## Crystals that contain sulfur, calculated maximum zone-centre phonon frequency without LO shift and density

Below are maximum zone-centre phonon frequency without LO shift and density of 10 crystals that contain sulfur, all computed with HSE06+D3 in VASP 6.6.1.

```json
[
  {"crystal": "PtS2", "structure": "CdI2 type", "max. phonon at Γ, no LO shift (cm⁻¹)": 352, "density (g/cm³)": 7.773},
  {"crystal": "WS2", "structure": "R3m", "max. phonon at Γ, no LO shift (cm⁻¹)": 457, "density (g/cm³)": 7.622},
  {"crystal": "MoS2", "structure": "R3m", "max. phonon at Γ, no LO shift (cm⁻¹)": 495, "density (g/cm³)": 5.024},
  {"crystal": "Sb2S3", "structure": "Pnma", "max. phonon at Γ, no LO shift (cm⁻¹)": 361, "density (g/cm³)": 4.581},
  {"crystal": "SnS2", "structure": "CdI2 type", "max. phonon at Γ, no LO shift (cm⁻¹)": 354, "density (g/cm³)": 4.332},
  {"crystal": "Zr3SeS5", "structure": "R3", "max. phonon at Γ, no LO shift (cm⁻¹)": 334, "density (g/cm³)": 3.992},
  {"crystal": "SN", "structure": "P2_1/c", "max. phonon at Γ, no LO shift (cm⁻¹)": 1006, "density (g/cm³)": 2.100},
  {"crystal": "SO2", "structure": "Aea2", "max. phonon at Γ, no LO shift (cm⁻¹)": 1353, "density (g/cm³)": 1.867},
  {"crystal": "CSO", "structure": "R3m", "max. phonon at Γ, no LO shift (cm⁻¹)": 2103, "density (g/cm³)": 1.453},
  {"crystal": "CS2", "structure": "P4_2/mnm", "max. phonon at Γ, no LO shift (cm⁻¹)": 1553, "density (g/cm³)": 1.363}
]
```

The density is mostly lower where the maximum zone-centre phonon frequency without LO shift is higher. WS2 and Zr3SeS5 break the pattern. The maximum zone-centre phonon frequency without LO shift of WS2 is higher (457 cm⁻¹ against 334 cm⁻¹), but its density is higher (7.622 g/cm³ against 3.992 g/cm³).